# Films with (100) faces that contain nitrogen: ionisation energy and surface energy

For 6 films with (100) faces that contain nitrogen, we worked out the ionisation energy and surface energy. The method was r2SCAN+D3(BJ), and the program was the unnamed code. The table shows the values.

| crystal | crystal structure | film | ionisation energy (eV) | surface energy (J/m²) |
|---|---|---|---|---|
| La4S3N2(100) | Pnnm | 6.8 Å | 4.92 | 0.961 |
| NaScZn4N4(100) | P2/m | 5.8 Å | 3.68 | 1.058 |
| SiGeSnN4(100) | P2_1/m | 14.2 Å | 5.11 | 2.255 |
| GaAlN2(100) | P-4m2 | 7.9 Å | 5.71 | 2.525 |
| Al2GaInN4(100) | I-4 | 11.3 Å | 5.05 | 3.104 |
| Sc4InN5(100) | C2/m | 18.4 Å | 3.28 | 3.831 |

The surface energy does not tell us much about the ionisation energy in this table. There is no clear pattern. The highest ionisation energy belongs to GaAlN2(100), with 5.71 eV. The lowest ionisation energy belongs to Sc4InN5(100), with 3.28 eV.